### Computed volume per atom and Young's modulus of selected crystals that contain tin

The table below lists the volume per atom and Young's modulus of 10 crystals that contain tin, calculated with SevenNet-0 in SevenNet.

```
crystal	volume per atom (Å³)	Young's modulus (GPa)
SrLa2SnO6 (P2_1/c)	16.060	103.72
Si5GeSn2 (Cmm2)	23.891	69.86
Nb4NiSn (P4/mcc)	17.848	80.24
La4Sn3PbO4 (I4mm)	23.990	41.63
KTiSn2O6 (Amm2)	19.821	38.79
NiAg4PdSn2 (Pm)	17.662	33.13
MgPt4Sn (F-43m)	17.969	52.62
CoNiCu4Sn2 (C2/m)	13.814	82.54
VSn3TeS7 (R3m)	24.226	36.72
Ba4ZnCdSn2 (R-3m)	37.988	17.53
```

As the Young's modulus becomes higher, the volume per atom mostly becomes smaller, with some exceptions. Si5GeSn2 and NiAg4PdSn2 go against this tendency. The Young's modulus is higher for Si5GeSn2 (69.86 GPa) than for NiAg4PdSn2 (33.13 GPa), whereas the volume per atom of Si5GeSn2, 23.891 Å³, is larger than that of NiAg4PdSn2, 17.662 Å³. At the top of the range for Young's modulus is SrLa2SnO6, with 103.72 GPa. At the bottom is Ba4ZnCdSn2, with 17.53 GPa.